Table of distance to the site's neighbours and substitution energy for yttrium-doped crystals

All entries in the table come from HSE06 calculations in the unnamed code and give the distance to the site's neighbours and substitution energy of 17 yttrium-doped crystals.

| crystal | crystal structure | defect | mean distance to neighbours (Å) | substitution energy (eV) |
|---|---|---|---|---|
| IrO2 | P4_2/mnm | Y-doped, cell of 24 atoms | 2.145 | −5.3 |
| HfNb3O6 | R-3 | Y-doped, cell of 40 atoms | 2.215 | 0.6 |
| CuScO2 | P6_3/mmc | Y-doped, cell of 32 atoms | 2.229 | 0.4 |
| ScNbO4 | P2/c | Y-doped, cell of 24 atoms | 2.243 | −0.1 |
| ScN | rock salt | Y-doped, cell of 54 atoms | 2.319 | 1.1 |
| SrSc2O4 | Cmcm | Y-doped, cell of 42 atoms | 2.367 | −0.3 |
| Sc4C3 | I-43d | Y-doped, cell of 56 atoms | 2.373 | 0.8 |
| Hf4BiAsP2 | P-6m2 | Y-doped, cell of 32 atoms | 2.667 | −0.6 |
| SrTiO3 | I4/mcm | Y-doped, cell of 40 atoms | 2.669 | −0.2 |
| ScS | rock salt | Y-doped, cell of 54 atoms | 2.680 | −0.2 |
| Cu2ZnSnSe4 | I-4 | Y-doped, cell of 32 atoms | 2.711 | −2.3 |
| Pt | fcc | Y-doped, cell of 36 atoms | 2.812 | −4.3 |
| W | bcc | Y-doped, cell of 32 atoms | 2.822 | 2.5 |
| Ta | bcc | Y-doped, cell of 32 atoms | 2.971 | 2.2 |
| ScInCu | P6_3/mmc | Y-doped, cell of 36 atoms | 3.166 | −0.1 |
| Sc9ZrIn2 | P4/mmm | Y-doped, cell of 24 atoms | 3.261 | 0.4 |
| Ba5Ga5Sn | P-6m2 | Y-doped, cell of 33 atoms | 3.468 | 0.2 |

The distance to the site's neighbours is largest for Y-doped Ba5Ga5Sn, at 3.468 Å, and smallest for Y-doped IrO2, at 2.145 Å. No clear trend connects substitution energy with distance to the site's neighbours in this set. The mean distance to the site's neighbours is 2.311 Å among the 6 crystals that contain oxygen and 2.841 Å among the rest. The defects are neutral, and their energies refer to atoms exchanged with the pure elements.